## Calculated surface energy and mean nearest-neighbour distance for films with (010) faces that contain nitrogen

We ran MACE-MPA-0 calculations in MACE for 12 films with (010) faces that contain nitrogen, and the table shows the resulting surface energy and mean nearest-neighbour distance.

| crystal | crystal structure | film | surface energy (J/m²) | mean nearest-neighbour distance (Å) |
|---|---|---|---|---|
| Ti3NbCN3(010) | Cm | 7.5 Å | 2.634 | 2.048 |
| TaNb2N3(010) | Amm2 | 7.3 Å | 2.484 | 2.142 |
| Sc3InN4(010) | C2/m | 4.8 Å | 2.328 | 2.145 |
| Si2GeN4(010) | P2_1/m | 7.5 Å | 2.291 | 1.708 |
| Ta2NbN3(010) | Ima2 | 13.4 Å | 2.212 | 2.035 |
| Ti3MoN2(010) | Imm2 | 4.1 Å | 1.939 | 1.992 |
| AlGaIn4N6(010) | Cm | 5.1 Å | 1.578 | 2.011 |
| ZrMo2N3(010) | Cmc2_1 | 7.5 Å | 1.522 | 2.161 |
| InAlN2(010) | Pmc2_1 | 17.3 Å | 1.447 | 1.962 |
| ZrNb2CN2(010) | Immm | 9.0 Å | 1.361 | 2.171 |
| Al2GaIn3N6(010) | Cm | 10.0 Å | 1.326 | 1.937 |
| GaIn3N4(010) | Cm | 6.9 Å | 1.250 | 2.029 |

We see no clear connection between mean nearest-neighbour distance and surface energy across these crystals. Similar mean nearest-neighbour distance does not guarantee similar surface energy: Sc3InN4(010) has 2.145 Å and 2.328 J/m², while ZrMo2N3(010) has 2.161 Å and 1.522 J/m². Grouping the rows helps here: the crystals that contain gallium, 3 in all, have a mean surface energy of 1.385 J/m², and the others have a mean of 2.024 J/m². Among the crystals in the table, Ti3NbCN3(010) has the highest surface energy at 2.634 J/m², and GaIn3N4(010) has the lowest at 1.250 J/m².